Given below: effective electron mass and band gap of 11 crystals of space group Cm. All values were calculated with LDA, using GPAW. All structures were first relaxed with r2SCAN.

<table>
<tr><th>crystal</th><th>electron mass (mₑ)</th><th>band gap (eV)</th></tr>
<tr><td>ZrHf2GeO8</td><td>0.98</td><td>3.516</td></tr>
<tr><td>ZrSi2GeO8</td><td>0.59</td><td>3.652</td></tr>
<tr><td>Hf2GeSnO8</td><td>0.46</td><td>2.479</td></tr>
<tr><td>Rb2Au2I5Cl</td><td>0.23</td><td>0.616</td></tr>
<tr><td>In4Br3Cl</td><td>0.23</td><td>1.048</td></tr>
<tr><td>GaIn3Te2S4</td><td>0.20</td><td>1.409</td></tr>
<tr><td>Ge2BiSbS5</td><td>0.20</td><td>0.470</td></tr>
<tr><td>Al3In2As4P</td><td>0.07</td><td>0.821</td></tr>
<tr><td>Ga4As3F3</td><td>0.06</td><td>0.649</td></tr>
<tr><td>Al2GaCd3As3Se3</td><td>0.05</td><td>0.589</td></tr>
<tr><td>AlGa4As5</td><td>0.04</td><td>0.577</td></tr>
</table>

The effective electron mass tends to be larger where the band gap is larger. This does not hold for Ga4As3F3 and Ge2BiSbS5. The band gap of Ga4As3F3, 0.649 eV, exceeds the 0.470 eV of Ge2BiSbS5, but the effective electron mass of Ga4As3F3 is smaller: 0.06 mₑ against 0.20 mₑ. Average effective electron mass of the 3 crystals that contain oxygen: 0.68 mₑ. Of the others: 0.14 mₑ. The effective electron mass is largest for ZrHf2GeO8 (0.98 mₑ) and smallest for AlGa4As5 (0.04 mₑ).